**Table of crystals that contain yttrium with formation energy and density of states near the Fermi level**

We tabulate the formation energy and density of states near the Fermi level for 11 crystals that contain yttrium. Every entry was calculated. The method is PBE, and the program is GPAW.

| crystal | structure | formation energy (eV/atom) | DOS within 0.2 eV of the Fermi level (states/eV per atom) |
|---|---|---|---|
| LuYCo4 | F-43m | -0.230 | 1.12 |
| YHf2Ta | Pmm2 | 0.222 | 0.96 |
| Y2Al3Fe | R-3m | -0.423 | 0.85 |
| YNbZnCo | Amm2 | -0.012 | 0.81 |
| YNi2Ge2 | I4/mmm | -0.699 | 0.67 |
| YAu | CsCl type | -0.892 | 0.59 |
| YFeAsS | P4/nmm | -0.920 | 0.55 |
| YCoIrSi2 | I-4m2 | -0.943 | 0.44 |
| YNbSi2 | Pmc2_1 | -0.628 | 0.29 |
| LuYBiP | R3m | -1.183 | 0.27 |
| YPbPS | P4/mmm | -1.062 | 0.06 |

The highest formation energy belongs to YHf2Ta, with 0.222 eV/atom. The lowest belongs to LuYBiP, with -1.183 eV/atom. Crystals with a higher density of states near the Fermi level mostly have a higher formation energy as well. This is a tendency, not a strict rule. Compare YAu with YNbSi2. The density of states near the Fermi level is higher for YAu, at 0.59 states/eV per atom against 0.29 states/eV per atom. The formation energy of YAu, -0.892 eV/atom, is nevertheless lower than that of YNbSi2, -0.628 eV/atom.